## Crystals of space group Pm: density of states near the Fermi level and density

Calculated values of density of states near the Fermi level and density for 7 crystals of space group Pm follow. Method: PBE, program: CP2K. The mean atomic mass is not a calculated result. It follows from the formula.

```
crystal,DOS within 0.2 eV of the Fermi level (states/eV per atom),density (g/cm³),mean atomic mass (u)
HfTiSiGe,0.266,8.1,81.77
NiIr3Si2Ge2,0.300,11.7,104.60
TiAl3N4,0.320,3.4,23.11
Al5Co2Cu,0.387,4.9,39.54
NiAg2Sn,0.421,9.1,98.29
PdRu3Si2Ge2,0.444,8.6,76.38
ScZrCu2,0.827,6.2,65.82
```

- The mean atomic mass and the density tend to increase together across the table.
- The trend breaks for HfTiSiGe and PdRu3Si2Ge2. Although the mean atomic mass of HfTiSiGe is higher, at 81.77 u against 76.38 u, its density of 8.1 g/cm³ is lower than the 8.6 g/cm³ of PdRu3Si2Ge2.
- The heavier atoms of HfTiSiGe do not make it denser than PdRu3Si2Ge2. Each atom in HfTiSiGe occupies 16.75 Å³, against 14.80 Å³ in PdRu3Si2Ge2, and density is mean atomic mass over volume per atom.
- Mean density: 9.5 g/cm³ for the 3 entries that contain germanium, 5.9 g/cm³ for the rest.